Densities of states near the Fermi level for crystals that contain vanadium

For 9 crystals that contain vanadium I ran RPBE calculations in GPAW. The table gives the resulting densities of states near the Fermi level. Structural relaxation was done separately, with PBEsol. The mean atomic mass is not a calculated result. It follows from the formula.

| crystal | structure | mean atomic mass (u) | DOS within 0.2 eV of the Fermi level (states/eV per atom) |
|---|---|---|---|
| HfVMo2 | P2/m | 105 | 1.12 |
| V2Se5 | I4/mmm | 71 | 0.74 |
| HfVNiSi2 | I-4m2 | 69 | 0.93 |
| TiV4Mo | F-43m | 58 | 1.36 |
| TaVS5 | I4mm | 56 | 0.56 |
| ZrVSi2 | P2_1/m | 50 | 0.62 |
| ZrVCN | P3m1 | 42 | 0.77 |
| VSi2 | P6_222 | 36 | 0.58 |
| V2O5 | I4/mmm | 26 | 0.29 |

The density of states near the Fermi level is highest for TiV4Mo, with 1.36 states/eV per atom, and lowest for V2O5, with 0.29 states/eV per atom. Crystals with a higher density of states near the Fermi level mostly have a higher mean atomic mass too. TiV4Mo and V2Se5 go against this. TiV4Mo has the higher density of states near the Fermi level (1.36 states/eV per atom against 0.74 states/eV per atom), yet its mean atomic mass is lower: 58 u against 71 u.